The table lists minimum direct gap and surface energy for 7 films that contain bromine, calculated with r2SCAN in VASP 6.6.1.

```
crystal         crystal structure    film  minimum direct gap (eV)  surface energy (J/m²)
KBrO3(11-20)                  R3m  11.8 Å                      4.6                   0.20
SrHBr(100)                 P4/nmm   6.3 Å                      4.3                   0.56
PbHBrO(100)                  Pnma   7.3 Å                      3.6                   0.36
AgBr(001)               rock salt  14.2 Å                      2.7                   0.20
CsGeBr2Cl(010)                 Cm  16.0 Å                      2.6                   0.09
K2PtBr6(111)                Fm-3m  12.2 Å                      1.6                   0.08
Rb2SiI5Br(100)               I4mm   3.9 Å                      1.3                   0.11
```

Of all entries, KBrO3(11-20) has the largest minimum direct gap, at 4.6 eV, and Rb2SiI5Br(100) the smallest, at 1.3 eV. Broadly, a crystal with a higher surface energy also has a larger minimum direct gap. Compared with KBrO3(11-20), PbHBrO(100) has a higher surface energy (0.36 J/m², 0.20 J/m²) and still a smaller minimum direct gap (3.6 eV, 4.6 eV).